The table below lists maximum atomic spin moment and gap between filled and empty levels for 10 antimony-doped crystals, calculated with r2SCAN in VASP 6.6.1. All structures had been relaxed with PBE before these calculations.

| crystal | crystal structure | defect | max. spin moment of an atom (μB) | gap between filled and empty levels (eV) |
|---|---|---|---|---|
| GdPtBi | half-Heusler | Sb-doped, cell of 24 atoms | 6.82 | 0.000 |
| FeS2 | Pnnm | Sb-doped, cell of 24 atoms | 0.35 | 0.000 |
| S | P3_121 | Sb-doped, cell of 27 atoms | 0.34 | 1.182 |
| Mg2SeS | P3m1 | Sb-doped, cell of 36 atoms | 0.29 | 0.000 |
| HfGeO4 | I4_1/a | Sb-doped, cell of 24 atoms | 0.26 | 0.323 |
| HfGe2SnO8 | I-4 | Sb-doped, cell of 48 atoms | 0.25 | 0.000 |
| SiO2 | C2 | Sb-doped, cell of 24 atoms | 0.24 | 1.245 |
| Cd4SeS3 | P-43m | Sb-doped, cell of 32 atoms | 0.23 | 0.000 |
| ZnSe | wurtzite | Sb-doped, cell of 36 atoms | 0.23 | 0.000 |
| HfSnSe2S2 | C2 | Sb-doped, cell of 30 atoms | 0.12 | 0.161 |

The largest maximum atomic spin moment in the table belongs to Sb-doped GdPtBi at 6.82 μB, the smallest to Sb-doped HfSnSe2S2 at 0.12 μB. In this table, gap between filled and empty levels and maximum atomic spin moment show no clear relation.